We calculated the maximum atomic spin moment and defect formation energy of 7 germanium vacancies in crystals that contain germanium with r2SCAN, using GPAW 26.7.0. The table collects the results.

```json
[
  {"crystal": "YTaGe2O8", "crystal structure": "I-4m2", "defect": "Ge vacancy (site 2 of 2), cell of 35 atoms", "max. spin moment of an atom (μB)": 0.5, "defect formation energy (eV)": 10.383},
  {"crystal": "HfGe2SnO8", "crystal structure": "I-4", "defect": "Ge vacancy (site 1 of 2), cell of 23 atoms", "max. spin moment of an atom (μB)": 0.5, "defect formation energy (eV)": 10.655},
  {"crystal": "SiGeO4", "crystal structure": "P2_1/c", "defect": "Ge vacancy, cell of 35 atoms", "max. spin moment of an atom (μB)": 0.4, "defect formation energy (eV)": 11.926},
  {"crystal": "In2Ge2O7", "crystal structure": "Fd-3m", "defect": "Ge vacancy, cell of 43 atoms", "max. spin moment of an atom (μB)": 0.4, "defect formation energy (eV)": 12.088},
  {"crystal": "GeSnO4", "crystal structure": "Cmmm", "defect": "Ge vacancy, cell of 23 atoms", "max. spin moment of an atom (μB)": 0.4, "defect formation energy (eV)": 12.313},
  {"crystal": "HfGeO4", "crystal structure": "I4_1/a", "defect": "Ge vacancy, cell of 23 atoms", "max. spin moment of an atom (μB)": 0.5, "defect formation energy (eV)": 11.085},
  {"crystal": "Si11Ge3", "crystal structure": "Cm", "defect": "Ge vacancy (site 3 of 3), cell of 55 atoms", "max. spin moment of an atom (μB)": 0.0, "defect formation energy (eV)": 3.867}
]
```

The maximum atomic spin moment and the defect formation energy vary here without any clear connection. The defect formation energy ranges from 3.867 eV for the Ge vacancy in Si11Ge3 up to 12.313 eV for the Ge vacancy in GeSnO4.

All defects here are neutral. Their energies assume atoms are exchanged with the pure elements.